Computed electron affinity, mean nearest-neighbour distance, ionisation energy and band gap of films with (11-20) faces that contain nitrogen

This record gives calculated electron affinity, mean nearest-neighbour distance, ionisation energy and band gap for 8 films with (11-20) faces that contain nitrogen. The calculations were run in Quantum ESPRESSO 7.5 with PBE.

| crystal | crystal structure | film | electron affinity (eV) | mean nearest-neighbour distance (Å) | ionisation energy (eV) | band gap (eV) |
|---|---|---|---|---|---|---|
| GaAlN2(11-20) | P3m1 | 6.3 Å | 3.66 | 1.855 | 5.833 | 2.173 |
| AlN(11-20) | wurtzite | 9.4 Å | 2.87 | 1.854 | 5.815 | 2.942 |
| Al5In2N7(11-20) | – | 11 Å, In at the surface | 3.76 | 1.929 | 5.050 | 1.291 |
| Al2InN3(11-20) | P3m1 | 4.9 Å | 4.21 | 1.882 | 4.981 | 0.768 |
| ScGaN2(11-20) | P3m1 | 8.4 Å | 2.58 | 1.975 | 4.375 | 1.796 |
| CaCN2(11-20) | R-3m | 9.3 Å | 1.59 | 1.528 | 4.347 | 2.754 |
| YInN2(11-20) | R-3m | 6.9 Å | 3.59 | 2.220 | 3.764 | 0.173 |
| Sc3AlN4(11-20) | R-3m | 6.3 Å | 2.54 | 2.005 | 3.721 | 1.177 |

The upper end of the band gap range was 2.942 eV, for AlN(11-20). The lower end was 0.173 eV, for YInN2(11-20). As a rule, where the band gap was larger, the mean nearest-neighbour distance was smaller. The trend did not hold for ScGaN2(11-20) compared with Al2InN3(11-20). Although ScGaN2(11-20) had the larger band gap (1.796 eV versus 0.768 eV), its mean nearest-neighbour distance (1.975 Å) was larger than that of Al2InN3(11-20) (1.882 Å). Averaged over the 3 crystals that contain indium, the band gap was 0.744 eV. For the rest it was 2.168 eV.